For 15 sheets that contain chlorine, the table gives the energy above the bulk and ionisation energy. These are calculated values, obtained with rev-vdW-DF2 in VASP.

```
crystal            form  energy above the bulk (J/m²)  ionisation energy (eV)
WCl2O2     single layer                          0.08                     8.1
ScAlCl6    single layer                          0.19                     8.1
NiCl2O8    single layer                          0.14                     8.1
CdCl2          3 layers                          0.20                     8.1
CdSiCl6    single layer                          0.19                     7.7
ScFeCl6        2 layers                          0.21                     7.5
Cd3Br4Cl2      2 layers                          0.20                     7.5
Mg3ICl5    single layer                          0.16                     7.3
CdSnCl4    single layer                          0.19                     6.9
MnSnCl6    single layer                          0.19                     6.6
CoIrCl6    single layer                          0.23                     6.5
CoCl2          3 layers                          0.24                     6.4
MnNi2Cl6   single layer                          0.23                     6.3
Ge2NCl         2 layers                          0.28                     5.7
TiCrCl6        2 layers                          0.21                     5.4
```

The ionisation energy mostly runs against the energy above the bulk. Crystals whose energy above the bulk is higher generally show a lower ionisation energy. The trend does not hold for CdCl2 compared with Mg3ICl5. Although CdCl2 has the higher energy above the bulk, 0.20 J/m² against 0.16 J/m², its ionisation energy of 8.1 eV is higher than the 7.3 eV of Mg3ICl5.